The following table gives 9 crystals that contain germanium together with their formation energy and effective hole mass, as obtained from PW91 calculations run in VASP.

<table>
<tr><th>crystal</th><th>structure</th><th>formation energy (eV/atom)</th><th>hole mass (mₑ)</th></tr>
<tr><td>Si7Ge8Sn</td><td>P-4m2</td><td>0.06</td><td>0.11</td></tr>
<tr><td>SiGe</td><td>R-3m</td><td>0.03</td><td>0.08</td></tr>
<tr><td>GeTe</td><td>R3m</td><td>−0.10</td><td>0.20</td></tr>
<tr><td>MgGeN2</td><td>R-3m</td><td>−0.37</td><td>0.71</td></tr>
<tr><td>Zn4Si2GeSnN8</td><td>P1</td><td>−0.42</td><td>0.63</td></tr>
<tr><td>TiNiGe</td><td>half-Heusler</td><td>−0.70</td><td>0.87</td></tr>
<tr><td>HfPtGe</td><td>half-Heusler</td><td>−0.98</td><td>0.30</td></tr>
<tr><td>ZrPtGe</td><td>half-Heusler</td><td>−1.02</td><td>0.37</td></tr>
<tr><td>ZrHfSiGeO8</td><td>Pmmm</td><td>−2.69</td><td>2.50</td></tr>
</table>

Of all the crystals in the table, ZrHfSiGeO8 has the largest effective hole mass, at 2.50 mₑ, and SiGe the smallest effective hole mass, at 0.08 mₑ. As a rule, though not without exceptions, the crystals whose effective hole mass is larger have a lower formation energy. One exception is worth pointing out: MgGeN2 has a larger effective hole mass than HfPtGe (0.71 mₑ against 0.30 mₑ), but its formation energy is higher, −0.37 eV/atom compared with −0.98 eV/atom. Another exception is found with TiNiGe and ZrPtGe. TiNiGe has the larger effective hole mass of the two (0.87 mₑ against 0.37 mₑ), yet its formation energy is higher than that of ZrPtGe (−0.70 eV/atom against −1.02 eV/atom).